**Crystals that contain germanium: effective hole mass, band gap and effective electron mass**

The table covers 9 crystals that contain germanium. Their effective hole mass, band gap and effective electron mass were obtained from calculations with r2SCAN in GPAW 26.7.0. The crystal structures had been relaxed beforehand with rev-vdW-DF2. No calculation is involved in the mean atomic mass. It is fixed by the formula.

| crystal | hole mass (mₑ) | mean atomic mass (u) | band gap (eV) | electron mass (mₑ) |
|---|---|---|---|---|
| GeBi4Te7 (P-3m1) | 0.08 | 150 | 0.62 | 0.132 |
| Lu2Ge2Te5 (P-3m1) | 0.77 | 126 | 0.90 | 0.595 |
| Y2Ge2Te5 (P-3m1) | 0.91 | 107 | 0.99 | 0.609 |
| ScGe2SbTe5 (P3m1) | 0.08 | 106 | 0.35 | 0.186 |
| Ge4TeSe3 (P4mm) | 0.09 | 82 | 0.40 | 0.182 |
| GeSnS2 (P4/nmm) | 0.42 | 64 | 0.31 | 0.311 |
| GeSnO2 (Cmc2_1) | 0.95 | 56 | 1.81 | 0.440 |
| Sc2Ge2S5 (P-3m1) | 0.38 | 44 | 1.10 | 0.431 |
| MgGe3O4 (Amm2) | 1.36 | 38 | 1.56 | 0.408 |

The effective electron mass ranges from 0.132 mₑ for GeBi4Te7 to 0.609 mₑ for Y2Ge2Te5. A larger effective electron mass mostly goes with a larger effective hole mass. Compare Lu2Ge2Te5 and MgGe3O4: effective electron mass 0.595 mₑ and 0.408 mₑ, effective hole mass 0.77 mₑ and 1.36 mₑ. Despite the larger effective electron mass, Lu2Ge2Te5 has the smaller effective hole mass.